Calculated volume per atom and density of crystals that contain zirconium

The table below lists the volume per atom and density of 8 crystals that contain zirconium, all calculated with PBE in VASP.

\begin{tabular}{lrrr}
\hline
crystal & structure & volume per atom (Å³) & density (g/cm³) \\
\hline
ZrO & P-62m & 13.0 & 6.83 \\
Zr2AlN3 & P-3m1 & 11.0 & 6.30 \\
ZrF & wurtzite & 16.1 & 5.69 \\
BaZr2O5 & Cmmm & 14.7 & 5.64 \\
Y2Zr & cubic Laves & 29.2 & 5.11 \\
MgZr2N2 & P4/mmm & 16.0 & 4.87 \\
Zr2Si3 & Pm-3m & 23.1 & 3.84 \\
Zr2Si2C & P6/mmm & 22.8 & 3.65 \\
\hline
\end{tabular}

There is a general tendency in the table for the density to decrease as the volume per atom increases. Contrary to this tendency, Y2Zr has a larger volume per atom than Zr2Si2C (29.2 Å³ against 22.8 Å³), while its density is higher (5.11 g/cm³ against 3.65 g/cm³). Why is Y2Zr denser than Zr2Si2C despite its larger volume per atom? Its atoms weigh 90 u on average, whereas those of Zr2Si2C weigh 50 u, and since density equals mean atomic mass over volume per atom, that is what decides the comparison. The volume per atom ranges from 11.0 Å³ for Zr2AlN3 up to 29.2 Å³ for Y2Zr.